## Density of states near the Fermi level and change in volume per atom, point defects in crystals that contain lead

Density of states near the Fermi level and change in volume per atom of 12 point defects in crystals that contain lead, from PBEsol calculations in GPAW.

| crystal | crystal structure | defect | DOS within 0.4 eV of the Fermi level (states/eV per atom) | change in volume (%) |
|---|---|---|---|---|
| Ge3Pb | P6_3mc | Sb-doped, cell of 32 atoms | 0.219 | -0.165 |
| Ag5Pb2O6 | P-31m | 25% In | 0.075 | -2.202 |
| GePb3C2 | P3m1 | 12.5% B | 0.202 | -0.207 |
| SiGe2Pb | R3m | Bi-doped, cell of 28 atoms | 0.197 | 0.793 |
| SiGePbC | P3m1 | 25% Sb | 0.248 | 4.195 |
| GePb | P3m1 | Ag-doped, cell of 24 atoms | 0.416 | -2.116 |
| Pt3Pb | Cu3Au type | Sb-doped, cell of 32 atoms | 0.352 | -0.387 |
| Si2Ge3Pb | Cm | 25% Al | 0.190 | 1.137 |
| CaCdPb | P-62m | 16.7% Sc | 0.302 | -1.750 |
| CdPbTe2 | R-3m | 25% Al | 0.196 | -3.469 |
| Ge2PbC3 | P3m1 | P-doped, cell of 24 atoms | 0.204 | -4.007 |
| Ti3Pb | P6_3/mmc | 25% Mg, +1.2% biaxial strain in the (0001) plane | 1.245 | -0.255 |

Density of states near the Fermi level shows no clear dependence on change in volume per atom among these crystals. Ti3Pb with 25% Mg has the highest density of states near the Fermi level (1.245 states/eV per atom), and Ag5Pb2O6 with 25% In has the lowest density of states near the Fermi level (0.075 states/eV per atom).